### Band gap, mean nearest-neighbour distance and density: results for crystals that contain magnesium

The table below lists band gap, mean nearest-neighbour distance and density for 20 crystals that contain magnesium, calculated with TPSS in VASP 6.6.1. Mean atomic mass comes directly from the chemical formula, not from the calculations.

| crystal | band gap (eV) | mean atomic mass (u) | mean nearest-neighbour distance (Å) | density (g/cm³) |
|---|---|---|---|---|
| MgZnTe2 (P3m1) | 1.439 | 86.22 | 2.71 | 4.5 |
| MgSnAsP (I2_12_12_1) | 1.002 | 62.23 | 2.57 | 3.9 |
| Mg2AsTe2 (P6_3/mmc) | 0.000 | 75.75 | 2.85 | 4.9 |
| MgZnS2 (P-4m2) | 2.797 | 38.45 | 2.38 | 3.0 |
| Mg2PBr (P-6m2) | 0.999 | 39.87 | 2.67 | 2.7 |
| MgO (P6_3/mmc) | 3.375 | 20.15 | 2.02 | 3.0 |
| MgS (P6_3mc) | 3.622 | 28.18 | 2.46 | 2.0 |
| Mg3ZnTe4 (P-43m) | 2.064 | 81.09 | 2.73 | 4.1 |
| MgHgS2 (P-4m2) | 1.217 | 72.25 | 2.50 | 4.8 |
| Mg2AgAu (P4/mmm) | 0.000 | 88.36 | 2.85 | 8.2 |
| MgCuSn (half-Heusler) | 0.000 | 68.85 | 2.68 | 5.8 |
| KYMgN2 (P-4m2) | 1.111 | 36.06 | 2.42 | 2.7 |
| Mg2CdBi2 (P-3m1) | 0.000 | 115.80 | 3.00 | 6.6 |
| MgO (rock salt) | 4.702 | 20.15 | 2.11 | 3.5 |
| Mg5ZnO6 (Cmmm) | 2.824 | 23.57 | 2.11 | 4.1 |
| MgAg (CsCl type) | 0.000 | 66.09 | 2.87 | 6.0 |
| MgAg3 (Cu3Au type) | 0.000 | 86.98 | 2.91 | 8.3 |
| MgPt (P2_13) | 0.000 | 109.69 | 2.66 | 11.2 |
| MgZrO3 (cubic perovskite) | 0.774 | 32.71 | 2.22 | 3.9 |
| MgSiSb2 (Pna2_1) | 0.834 | 73.98 | 2.65 | 4.0 |

The 4 entries that contain oxygen have an average band gap of 2.919 eV, compared with 0.943 eV for all other entries. Band gap and mean nearest-neighbour distance tend to move in opposite directions: where band gap is larger, mean nearest-neighbour distance is usually smaller. The tendency does not hold for Mg3ZnTe4 and MgZrO3. With band gap values of 2.064 eV and 0.774 eV, the mean nearest-neighbour distance of Mg3ZnTe4 is larger: 2.73 Å against 2.22 Å.